Table of gap between filled and empty levels, substitution energy and distance to the site's neighbours for point defects in crystals that contain fluorine

The table lists the gap between filled and empty levels, substitution energy and distance to the site's neighbours of 7 point defects in crystals that contain fluorine. All values were calculated with PBEsol in the unnamed code.

| crystal | crystal structure | defect | gap between filled and empty levels (eV) | substitution energy (eV) | mean distance to neighbours (Å) |
|---|---|---|---|---|---|
| Cs2SiF6 | Fm-3m | Sb-doped, cell of 36 atoms | 0.4 | 6.02 | 2.0442 |
| CaF2 | fluorite | Hf-doped, cell of 24 atoms | 0.0 | 5.69 | 2.3087 |
| RbKAl2F8 | Cmmm | Ga-doped, cell of 24 atoms | 6.4 | 3.73 | 1.8881 |
| PbClF | Pmmn | O-doped, −2% biaxial strain in the (100) plane, cell of 24 atoms | 0.0 | 3.35 | 2.3925 |
| CoF2 | P4_2/mnm | Cu-doped, −1.6% biaxial strain in the (001) plane, cell of 24 atoms | 0.0 | 0.23 | 2.0762 |
| MnNiF6 | R-3 | Sn-doped, cell of 32 atoms | 0.9 | -0.42 | 1.9743 |
| Li4Co3OF8 | Cm | Fe-doped, cell of 48 atoms | 0.1 | -0.65 | 2.0541 |

The gap between filled and empty levels tends to fall as the distance to the site's neighbours rises. When the distance to the site's neighbours is larger, the gap between filled and empty levels is mostly smaller.

The defect energies assume neutral defects. Atoms are exchanged with the pure elements.